Crystals that contain lutetium: computed formation energy, elastic constant C13, elastic constant C33 and longitudinal speed of sound

We calculated the formation energy, elastic constant C13, elastic constant C33 and longitudinal speed of sound of 10 crystals that contain lutetium. The method was PET-OMat-S, and the program was UPET. The results are in the table.

```json
[
  {"crystal": "LuNbC2", "structure": "R-3m", "formation energy (eV/atom)": -0.55, "C13 (GPa)": 122.00, "C33 (GPa)": 371.17, "longitudinal speed of sound (km/s)": 6.568},
  {"crystal": "Lu2MgC2", "structure": "P-3m1", "formation energy (eV/atom)": -0.07, "C13 (GPa)": 74.42, "C33 (GPa)": 170.57, "longitudinal speed of sound (km/s)": 4.484},
  {"crystal": "LuPtSn2", "structure": "P4/mmm", "formation energy (eV/atom)": -0.60, "C13 (GPa)": 71.71, "C33 (GPa)": 125.45, "longitudinal speed of sound (km/s)": 3.416},
  {"crystal": "LuGa2Pt", "structure": "P4/mmm", "formation energy (eV/atom)": -0.70, "C13 (GPa)": 68.87, "C33 (GPa)": 131.60, "longitudinal speed of sound (km/s)": 3.553},
  {"crystal": "TbLuTe2", "structure": "R-3m", "formation energy (eV/atom)": -1.21, "C13 (GPa)": 57.91, "C33 (GPa)": 74.80, "longitudinal speed of sound (km/s)": 3.269},
  {"crystal": "GdLuTe2", "structure": "R-3m", "formation energy (eV/atom)": -1.27, "C13 (GPa)": 55.55, "C33 (GPa)": 75.64, "longitudinal speed of sound (km/s)": 3.197},
  {"crystal": "Lu2AgGe2", "structure": "P4/mbm", "formation energy (eV/atom)": -0.66, "C13 (GPa)": 47.86, "C33 (GPa)": 162.35, "longitudinal speed of sound (km/s)": 3.996},
  {"crystal": "Lu2BiSb", "structure": "R-3m", "formation energy (eV/atom)": -0.85, "C13 (GPa)": 42.89, "C33 (GPa)": 80.96, "longitudinal speed of sound (km/s)": 3.136},
  {"crystal": "Lu3AsSe3", "structure": "R3m", "formation energy (eV/atom)": -1.47, "C13 (GPa)": 36.59, "C33 (GPa)": 64.11, "longitudinal speed of sound (km/s)": 3.226},
  {"crystal": "CsLu2AsC", "structure": "P4mm", "formation energy (eV/atom)": -0.40, "C13 (GPa)": 9.13, "C33 (GPa)": 37.22, "longitudinal speed of sound (km/s)": 2.898}
]
```

A higher elastic constant C33 generally went with a higher longitudinal speed of sound. This was a tendency, not a strict rule. An exception appeared with Lu2BiSb. Its elastic constant C33 of 80.96 GPa exceeded the 74.80 GPa of TbLuTe2. Its longitudinal speed of sound of 3.136 km/s was nonetheless lower than that of TbLuTe2, which was 3.269 km/s. The 3 crystals that contain carbon had a mean elastic constant C33 of 192.99 GPa. The others averaged 102.13 GPa.